## Outward shift of the neighbours and maximum shift of a host atom of point defects in crystals that contain silicon

For 10 point defects in crystals that contain silicon, the table gives the outward shift of the neighbours and maximum shift of a host atom as calculated with PET-OMat-S in UPET 0.3.1.

| crystal | crystal structure | defect | mean outward shift of neighbours (Å) | max. shift of a host atom (Å) |
|---|---|---|---|---|
| Si4Ge2SnC3 | P3m1 | Sn-on-Si antisite (site 3 of 4), cell of 30 atoms | 0.239 | 0.239 |
| Ge2SiN4 | Imma | Ge-on-Si antisite, cell of 28 atoms | 0.070 | 0.084 |
| Ti5AlSiC3 | R3m | Al-on-Si antisite, cell of 40 atoms | 0.052 | 0.065 |
| WMoSi4 | Cmme | W-on-Mo antisite, cell of 36 atoms | 0.002 | 0.004 |
| Ti3MoSi8 | Imm2 | Mo-on-Ti antisite (site 2 of 2), cell of 36 atoms | -0.004 | 0.186 |
| SiGe5N8 | R-3m | N vacancy (next to 4 Ge), cell of 27 atoms | -0.013 | 0.158 |
| LaIrSi3 | I4mm | Ir-on-Si antisite (5-fold site), cell of 25 atoms | -0.027 | 0.075 |
| BaPtSi3 | I4mm | Ba vacancy, cell of 24 atoms | -0.075 | 0.156 |
| Si2Ge3Sn | Cm | Ge-on-Sn antisite (site 2 of 2), cell of 24 atoms | -0.113 | 0.155 |
| Si3Ge | R-3 | Ge vacancy, cell of 31 atoms | -0.383 | 1.183 |

For these crystals, the maximum shift of a host atom does not follow the outward shift of the neighbours in any clear way. Looking at the outward shift of the neighbours column, the largest value belongs to the Sn-on-Si antisite in Si4Ge2SnC3 (0.239 Å) and the smallest to the Ge vacancy in Si3Ge (-0.383 Å).